Each row of the table is one of 12 crystals that contain silicon, and the columns give the shear modulus and longitudinal speed of sound. These numbers were not measured but calculated, with PET-OMAD-S+D3(BJ) in UPET.

```
crystal      structure  shear modulus (GPa)  longitudinal speed of sound (km/s)
MgZnSi2S6           P1                 17.3                               4.656
SiGe3Se4S4          P1                 17.8                               3.434
Zn2SiGeAs4         I-4                 40.7                               4.969
Mg4SiSn3N8        P3m1                 52.4                               6.527
ZrSiC2             R3m                 54.7                               7.217
Hf3Si3N8            C2                 77.7                               6.085
Zn2SiSnN4           Pc                 83.2                               6.909
ZrHf3Si4Se4       I4mm                 85.7                               5.323
Si5GeC4            I-4                102.8                               9.296
AlCuSi2N4          I-4                113.4                               9.407
ZrSi7C8             Pm                121.2                               9.960
Si7GeC8             Pm                174.0                              11.055
```

The shear modulus and the longitudinal speed of sound tend to go together here. In most cases, a crystal whose shear modulus is higher also has a longitudinal speed of sound that is higher, although there can be exceptions. One exception is given by ZrHf3Si4Se4 and ZrSiC2, with values of shear modulus of 85.7 GPa and 54.7 GPa and values of longitudinal speed of sound of 5.323 km/s and 7.217 km/s. Here the crystal with the higher shear modulus, ZrHf3Si4Se4, has the lower longitudinal speed of sound. Of all the crystals in the table, Si7GeC8 has the highest shear modulus, at 174.0 GPa, and MgZnSi2S6 has the lowest shear modulus, at 17.3 GPa.

We should add that whether every one of these crystals can be made is not something these calculations reveal. Some of them are only on paper.